Computed Poisson's ratio and band gap for crystals that contain sulfur

For 7 crystals that contain sulfur, the Poisson's ratio and band gap were calculated with PBE using the unnamed code, and the results are collected below.

| crystal | structure | Poisson's ratio | band gap (eV) |
|---|---|---|---|
| NdHS | P4/nmm | 0.25 | 0.000 |
| Zn3TeS2 | I-4m2 | 0.29 | 1.069 |
| Ba2Hf2S3O3 | Fmmm | 0.24 | 0.909 |
| Ge3Se2S | Immm | 0.20 | 0.000 |
| Ag2S | Cmcm | 0.35 | 0.867 |
| SnS2 | Fd-3m | 0.23 | 1.204 |
| Cu2S | Cmcm | 0.32 | 0.000 |

No clear trend connects band gap with Poisson's ratio in this set.